**Crystals of four elements: Fermi velocity and density of states near the Fermi level**

Listed below are 9 crystals of four elements with their Fermi velocity and density of states near the Fermi level, as obtained from LDA (VWN) calculations in FLEUR. The crystal structures were relaxed beforehand with PBEsol. Unlike the other quantities, the mean atomic mass requires no calculation beyond the formula.

```
crystal	mean Fermi velocity (×10⁵ m/s)	DOS within 0.2 eV of the Fermi level (states/eV per atom)	mean atomic mass (u)
MgZnTeSe (R3m)	4.58	0.192	74.1
LiMgPtSn (F-43m)	9.68	0.272	86.3
HfWCN (P4/mmm)	6.45	0.491	97.1
GaBiSbP (Pmm2)	5.25	0.387	107.9
TiAlCoIr (P4mm)	2.38	0.875	81.5
CoRuSiGe (P4mm)	3.61	0.531	65.2
TiCuRuW (P4mm)	3.23	0.726	99.1
TaCoRhRu (Pmmm)	3.85	0.920	111.0
TiAlCoRh (P4mm)	2.67	0.630	59.2
```

Of all entries, TaCoRhRu has the highest density of states near the Fermi level, 0.920 states/eV per atom, and MgZnTeSe the lowest density of states near the Fermi level, 0.192 states/eV per atom. The table shows a tendency for the density of states near the Fermi level to be lower in crystals whose Fermi velocity is higher.

Against the trend, TaCoRhRu, although its Fermi velocity (3.85 ×10⁵ m/s) is higher than that of TiAlCoRh (2.67 ×10⁵ m/s), has a density of states near the Fermi level of 0.920 states/eV per atom, which is higher than the 0.630 states/eV per atom of TiAlCoRh. For the 4 entries that contain cobalt, the mean density of states near the Fermi level is 0.739 states/eV per atom, compared with 0.414 states/eV per atom for all other entries.